**Calculated Poisson's ratio, longitudinal speed of sound and formation energy for crystals of space group P6_3/mmc that contain phosphorus**

The table lists Poisson's ratio, longitudinal speed of sound and formation energy for 8 crystals of space group P6_3/mmc that contain phosphorus, calculated with PBEsol in the unnamed plane-wave code.

```
crystal	Poisson's ratio	longitudinal speed of sound (km/s)	formation energy (eV/atom)
MgCuP	0.3465	5.541	-0.4157
SrPdP	0.3161	4.716	-1.0367
Pb3BPO3	0.3000	3.185	-1.1185
Li2AuP	0.2910	4.055	-0.6091
Hf2AsP	0.2556	4.982	-1.2747
Ba3BPO3	0.2479	4.304	-2.3195
Ca3BPO3	0.2283	6.983	-2.4236
Sr3BPO3	0.2263	5.377	-2.3878
```

MgCuP has the highest formation energy in the table, -0.4157 eV/atom. The lowest formation energy, -2.4236 eV/atom, belongs to Ca3BPO3. Crystals with a higher formation energy mostly have a higher Poisson's ratio.

One exception is Li2AuP compared with SrPdP: its formation energy is higher (-0.6091 eV/atom against -1.0367 eV/atom), but its Poisson's ratio is lower (0.2910 against 0.3161). Averaged over the 4 crystals that contain boron, the formation energy is -2.0623 eV/atom. For the rest it is -0.8340 eV/atom. Along Ca3BPO3 -2.4236 eV/atom, Sr3BPO3 -2.3878 eV/atom, Ba3BPO3 -2.3195 eV/atom, where only one element changes down its group, the formation energy rises at each step.